**Computed values of mean nearest-neighbour distance and maximum zone-centre phonon frequency without LO shift for crystals that contain zirconium**

Using MACE-MPA-0 in MACE, the mean nearest-neighbour distance and maximum zone-centre phonon frequency without LO shift were calculated for 8 crystals that contain zirconium, and these values make up the table below.

| crystal | structure | mean nearest-neighbour distance (Å) | max. phonon at Γ, no LO shift (cm⁻¹) |
|---|---|---|---|
| Zr2TiS6 | P-3m1 | 2.553 | 314 |
| Zr4CN | Cmmm | 2.286 | 460 |
| Zr2N | CdI2 type | 2.283 | 451 |
| Zr4HfN5 | C2/m | 2.266 | 488 |
| ZrHf2SnO8 | R3m | 2.202 | 609 |
| Zr2Mo2CN | I-4m2 | 2.114 | 593 |
| Zr2Si3C5 | P3m1 | 1.981 | 755 |
| ZrSiGe2O6 | Amm2 | 1.837 | 847 |

Crystals with a higher maximum zone-centre phonon frequency without LO shift tend to have a smaller mean nearest-neighbour distance, although this is a general tendency and not a strict rule. An example that breaks the trend is Zr4CN, whose maximum zone-centre phonon frequency without LO shift of 460 cm⁻¹ is higher than the 451 cm⁻¹ of Zr2N, but whose mean nearest-neighbour distance of 2.286 Å is larger than the 2.283 Å of Zr2N. The mean nearest-neighbour distance ranges from 1.837 Å for ZrSiGe2O6, which has the smallest mean nearest-neighbour distance, up to 2.553 Å for Zr2TiS6, which has the largest mean nearest-neighbour distance.

However, such calculations say nothing about whether all of these crystals can be made, and some exist only as theoretical structures.